For 6 crystals of four elements we computed the density of states near the Fermi level and net spin moment per atom with LDA (VWN) in FLEUR MaX-R8.1, and the results are collected in the table. The crystal structures were relaxed beforehand with rev-vdW-DF2, a different method from the one used for these values. The mean atomic mass is not a calculated property here. It is taken straight from the composition given by the formula.

| crystal | structure | DOS within 0.2 eV of the Fermi level (states/eV per atom) | mean atomic mass (u) | net moment per atom (μB) |
|---|---|---|---|---|
| CrWSb2Cl2 | P-6m2 | 0.884 | 91.7 | 0.669 |
| Mo2GePbTe6 | R3 | 0.587 | 123.7 | 0.390 |
| ReMoTeSe3 | P3m1 | 0.578 | 107.8 | 0.000 |
| VGe2SbTe5 | P3m1 | 0.451 | 106.2 | 0.227 |
| VGe2SbSe5 | P3m1 | 0.372 | 79.2 | 0.222 |
| Mn2Ge2TeSe3 | Pm | 0.321 | 77.5 | 1.176 |

The density of states near the Fermi level spans the range from 0.321 states/eV per atom for Mn2Ge2TeSe3 to 0.884 states/eV per atom for CrWSb2Cl2. The density of states near the Fermi level and the mean atomic mass broadly move together here. Where the density of states near the Fermi level is higher, the mean atomic mass is mostly higher too. An example that breaks the trend is CrWSb2Cl2, which has a higher density of states near the Fermi level than ReMoTeSe3 (0.884 states/eV per atom and 0.578 states/eV per atom) but a mean atomic mass that is lower (91.7 u and 107.8 u). The 3 crystals that contain selenium have a mean density of states near the Fermi level of 0.424 states/eV per atom, the others one of 0.641 states/eV per atom.